Minimum direct gaps across crystals that contain magnesium

Table of minimum direct gaps for 15 crystals that contain magnesium. The calculations were done in ABINIT with G0W0@PBE. The structures used here were relaxed with PBEsol first. The mean atomic mass is not a calculated result. It follows directly from the formula.

```
crystal,structure,mean atomic mass (u),minimum direct gap (eV)
Mg2HgTe2Se,P3m1,97,0.886
CaMg2BiAs,P3m1,75,1.131
BaMg2Bi2,P-3m1,121,1.193
NaMgAs,P4/nmm,41,1.695
CaMgAsBr,Pmm2,55,2.196
CaMgAsI,Pmm2,67,2.341
MgPb2SeS2,P3m1,97,2.343
MgZnSe2,P3m1,62,2.699
MgSiN2,P3m1,20,2.942
MgS,NiAs type,28,5.054
MgS,wurtzite,28,5.131
Mg2ZnO3,P-3m1,27,5.149
MgH2,rutile,9,6.650
KMgCl3,cubic perovskite,34,8.027
CsMgF3,cubic perovskite,43,10.504
```

The minimum direct gap of CsMgF3 is largest in the table at 10.504 eV, while that of Mg2HgTe2Se is smallest at 0.886 eV. Roughly speaking, mean atomic mass runs against minimum direct gap: a larger minimum direct gap mostly goes with a lower mean atomic mass. CsMgF3 and MgSiN2 don't fit this. The minimum direct gap of CsMgF3 is larger (10.504 eV vs. 2.942 eV), but its mean atomic mass of 43 u is higher than the 20 u of MgSiN2. Mean minimum direct gap: 1.841 eV for the 4 crystals that contain arsenic, 4.598 eV for all others.